Computed density, lattice parameter c and mean nearest-neighbour distance across crystals of space group Pmmm that contain silicon

Calculations with SevenNet-l3i5 in SevenNet gave the density, lattice parameter c and mean nearest-neighbour distance of 8 crystals of space group Pmmm that contain silicon, which are listed here. Unlike the other columns, the mean atomic mass follows directly from the formula.

\begin{tabular}{lrrrr}
\hline
crystal & density (g/cm³) & c (Å) & mean atomic mass (u) & mean nearest-neighbour distance (Å) \\
\hline
CdSiH3F3 & 2.861 & 8.89 & 25.1 & 1.7319 \\
HfSiGe2O8 & 6.528 & 6.46 & 40.0 & 1.8912 \\
ZrSiGe2O8 & 5.239 & 6.52 & 32.7 & 1.8953 \\
Zr3SiO8 & 5.656 & 6.89 & 35.8 & 2.0703 \\
Co3NiSi8 & 4.945 & 7.59 & 38.3 & 2.3107 \\
Pd2Pt2SiGe & 11.895 & 5.99 & 117.3 & 2.4906 \\
Ti3TaSi4 & 5.996 & 7.60 & 54.6 & 2.6107 \\
HfTi3Si4 & 5.851 & 7.48 & 54.3 & 2.6532 \\
\hline
\end{tabular}

In most cases, a higher density goes with a smaller lattice parameter c. The tendency does not hold for Ti3TaSi4 and ZrSiGe2O8. Although Ti3TaSi4 has the higher density, 5.996 g/cm³ compared with 5.239 g/cm³, its lattice parameter c of 7.60 Å is larger than the 6.52 Å of ZrSiGe2O8. Averaged over the 3 crystals that contain germanium, the lattice parameter c is 6.32 Å, against 7.69 Å for the rest. The results do not indicate which of these crystals can actually be made. Some of them have so far only been proposed on paper.